**Lattice parameter a and density in a set of crystals of space group P3m1 that contain sulfur**

The table below lists the lattice parameter a and density of 9 crystals of space group P3m1 that contain sulfur, calculated with optB88-vdW in CP2K.

| crystal | a (Å) | density (g/cm³) |
|---|---|---|
| W4TeSe4S3 | 3.3165 | 8.42 |
| Ta2NbReS8 | 3.3276 | 6.38 |
| Mo4TeSe4S3 | 3.3318 | 6.07 |
| WTeS | 3.4153 | 8.48 |
| GeSeS | 3.5745 | 4.61 |
| ZrSeS | 3.7412 | 4.58 |
| BaTiS3 | 4.3811 | 3.87 |
| BaHfS3 | 4.4873 | 5.36 |
| BaZrS3 | 4.5300 | 4.16 |

Among the entries, BaZrS3 has the largest lattice parameter a, at 4.5300 Å, and W4TeSe4S3 has the smallest lattice parameter a, at 3.3165 Å. Crystals with a larger lattice parameter a tend to have a lower density, although the relation is not strict.

The trend does not hold for all pairs. The lattice parameter a of WTeS is larger than that of Ta2NbReS8 (3.4153 Å against 3.3276 Å), but its density is higher (8.48 g/cm³ against 6.38 g/cm³). The comparison between BaHfS3 and ZrSeS yields an additional exception, since BaHfS3 combines the larger lattice parameter a (4.4873 Å versus 3.7412 Å) with a density that is higher than that of ZrSeS (5.36 g/cm³ versus 4.58 g/cm³). Although the lattice parameter a of W4TeSe4S3 (3.3165 Å) is close to that of Ta2NbReS8 (3.3276 Å), the two differ clearly in density, with 8.42 g/cm³ against 6.38 g/cm³. The series BaTiS3 4.3811 Å, BaZrS3 4.5300 Å, BaHfS3 4.4873 Å replaces one element by successive members further down the same group. The lattice parameter a neither rises nor falls consistently over these steps. The 3 crystals that contain barium have a mean lattice parameter a of 4.4661 Å, compared with 3.4512 Å for the remaining ones.